This table covers minimum direct gaps for 6 crystals that contain tellurium. The numbers come from calculations. They were run in SIESTA with vdW-DF-cx. These calculations used fixed structures. They had been relaxed earlier with r2SCAN+D3(BJ). One column is not computed: the mean atomic mass. It is taken from the formula.

| crystal | structure | minimum direct gap (eV) | mean atomic mass (u) |
|---|---|---|---|
| BiSb5Te9 | Cm | 0.2 | 131.1 |
| Ga4Te3Se | P3m1 | 0.4 | 92.6 |
| Ga2TeSe | P3m1 | 0.5 | 86.5 |
| Mo2TeSe2S | P2_1/m | 1.3 | 84.9 |
| AlTe | C2/m | 1.7 | 77.3 |
| TeH8C13 | P2/c | 2.2 | 13.3 |

TeH8C13 has the largest minimum direct gap in the table, at 2.2 eV. BiSb5Te9 has the smallest, at 0.2 eV. Here the minimum direct gap runs against the mean atomic mass without exception. One ranking is the mirror of the other.